The table lists mean nearest-neighbour distance and surface energy for 10 films that contain tin. All values were calculated with PET-OMat-S in UPET.

\begin{tabular}{lrrrr}
\hline
crystal & crystal structure & film & mean nearest-neighbour distance (Å) & surface energy (J/m²) \\
\hline
LiPd2Sn(110) & Heusler & 4.4 Å & 2.7088 & 0.809 \\
Cu3Sn(001) & Pmmn & 9.6 Å & 2.5974 & 0.765 \\
Cu3AuSn4(010) & C2/m & 6.4 Å & 2.6257 & 0.741 \\
Pt2Sn3(0001) & P6\_3/mmc & 19.5 Å & 2.7492 & 0.678 \\
Si3Ge2SnC2(11-20) & P3m1 & 9.1 Å & 2.0333 & 0.649 \\
CuAg3Sn2(010) & Immm & 4.2 Å & 2.6910 & 0.645 \\
Ag3Sn(100) & Pmmn & 7.3 Å & 2.9634 & 0.551 \\
MgSnAs2(110) & I-42d & 8.7 Å & 2.6095 & 0.529 \\
NiSnAs2(11-20) & R3m & 6.0 Å & 2.3757 & 0.500 \\
Sn2Pb3S5(010) & C2/m & 8.4 Å & 2.6910 & 0.182 \\
\hline
\end{tabular}

The surface energy varies without clear relation to the mean nearest-neighbour distance. LiPd2Sn(110) and Sn2Pb3S5(010) almost match in mean nearest-neighbour distance (2.7088 Å, 2.6910 Å). In surface energy they differ clearly (0.809 J/m², 0.182 J/m²). For the 3 crystals that contain copper, the surface energy averages 0.717 J/m². For the remaining crystals it averages 0.557 J/m².